## Computed density of states near the Fermi level and distance to the site's neighbours of selected point defects in crystals that contain selenium

This table gives density of states near the Fermi level and distance to the site's neighbours for 8 point defects in crystals that contain selenium. None of these values are measured. They come from PBE calculations carried out in Quantum ESPRESSO 7.5.

| crystal | crystal structure | defect | DOS within 0.4 eV of the Fermi level (states/eV per atom) | mean distance to neighbours (Å) |
|---|---|---|---|---|
| CuSe2 | Pa-3 | 12.5% S | 0.579 | 2.4337 |
| RhSe2 | Pa-3 | 12.5% Sb | 0.571 | 2.5986 |
| VSe2 | – | 12.5% Br, sheet | 0.551 | 2.6293 |
| PdSe2 | Pa-3 | 12.5% Cl | 0.545 | 2.7244 |
| SnTeSe | – | 25% As, sheet | 0.427 | 2.7160 |
| HfTaSe4 | – | 12.5% Bi, sheet | 0.407 | 3.0217 |
| ZrTeSe | – | 25% Bi, sheet | 0.384 | 3.1226 |
| Cd4Se3S | Pm-3m | 25% In | 0.138 | 2.8548 |

Crystals with a higher density of states near the Fermi level mostly have a smaller distance to the site's neighbours, though this is a tendency and not a strict rule. Compare PdSe2 with 12.5% Cl with SnTeSe with 25% As. Although PdSe2 with 12.5% Cl has the higher density of states near the Fermi level (0.545 states/eV per atom versus 0.427 states/eV per atom), its distance to the site's neighbours of 2.7244 Å is larger than the 2.7160 Å of SnTeSe with 25% As. CuSe2 with 12.5% S has the highest density of states near the Fermi level in the table (0.579 states/eV per atom), and Cd4Se3S with 25% In the lowest (0.138 states/eV per atom).